A table of volume per atom and density for crystals of two elements

Collected here are 12 crystals of two elements together with their volume per atom and density, as calculated in the unnamed plane-wave code with PBE.

```
crystal     structure  volume per atom (Å³)  density (g/cm³)
ZrN2         P4_2/nmc                  11.3             5.83
PdCl        CsCl type                  17.1             6.88
Li2B           P4/mmm                  11.9             1.15
Pb2Te    antifluorite                  37.9             7.92
Ge7I             R-3m                  25.8             5.10
BaBi            Fd-3m                  38.3             7.50
ZnSb3           Fm-3m                  25.2             7.09
Ba2C3           Pm-3m                  21.9             4.71
NbW2           P6/mmm                  17.2            14.83
RbTl        CsCl type                  45.3             5.31
Ru5Mo           P-62m                  14.1            11.82
B2Te           P6_422                  13.7             6.01
```

Knowing the volume per atom of one of these crystals tells us little about its density. Since density is mass per volume, it can be written as the mean atomic mass over the volume per atom. Expressed in u and Å³, this ratio becomes a density in g/cm³ once it is multiplied by 1.6605. Of the crystals in the table, NbW2 has the highest density, at 14.83 g/cm³, while Li2B has the lowest, at 1.15 g/cm³.